The heat capacity at 300 K and Debye temperature reported here for 8 crystals of space group P4/mmm are calculated values. They were obtained with VASP, using PBEsol.

```
crystal  isobaric heat capacity at 300 K (J/(K·mol of atoms))  elastic Debye temperature (K)
CsKBr2                                                  26.68                          134.3
Rb2BrCl                                                 26.09                          153.5
NaPb                                                    25.92                          159.9
PtWMo2                                                  24.70                          388.6
NbRh                                                    24.70                          393.0
Ti2FeRe                                                 23.37                          437.0
LuTiH4                                                  10.07                          461.4
RhIr                                                    24.75                          472.7
```

- The Debye temperatures and heat capacities at 300 K in the table are broadly anticorrelated: crystals with a higher Debye temperature mostly show a lower heat capacity at 300 K.
- One deviation from the trend is found when RhIr is compared with Ti2FeRe: with a higher Debye temperature (472.7 K against 437.0 K), RhIr nevertheless has a heat capacity at 300 K that is higher (24.75 J/(K·mol of atoms) against 23.37 J/(K·mol of atoms)).
- The highest Debye temperature in the table is found for RhIr, at 472.7 K, and the lowest for CsKBr2, at 134.3 K.